### Table of mean nearest-neighbour distance and surface energy for films that contain nitrogen

The table lists the mean nearest-neighbour distance and surface energy of 11 films that contain nitrogen, calculated with PBE in GPAW 26.7.0.

| crystal | crystal structure | film | mean nearest-neighbour distance (Å) | surface energy (J/m²) |
|---|---|---|---|---|
| BN(11-20) | wurtzite | 12.8 Å | 1.53 | 2.183 |
| B6As2PN3(10-10) | P31m | 13.4 Å | 1.67 | -1.102 |
| AlN(110) | zinc blende | 4.7 Å | 1.84 | 2.308 |
| TiN(001) | rock salt | 8.5 Å | 2.05 | 1.302 |
| TaNbN(100) | P4/nmm | 4.7 Å | 2.08 | 2.430 |
| Ti2CN(110) | P4/mmm | 8.6 Å | 2.08 | 1.356 |
| Ti2NbN3(010) | Immm | 4.3 Å | 2.11 | 1.247 |
| NbN(11-20) | WC type | 10.4 Å | 2.17 | 2.872 |
| TaNbN2(100) | Amm2 | 10.3 Å | 2.17 | 3.000 |
| Al2InP2N(11-20) | P3m1 | 7.5 Å | 2.18 | 0.206 |
| ZrHfN2(110) | P4/mmm | 6.9 Å | 2.22 | 1.411 |

Of the crystals in the table, ZrHfN2(110) has the largest mean nearest-neighbour distance, 2.22 Å, and BN(11-20) the smallest mean nearest-neighbour distance, 1.53 Å. The table shows no clear relation between surface energy and mean nearest-neighbour distance.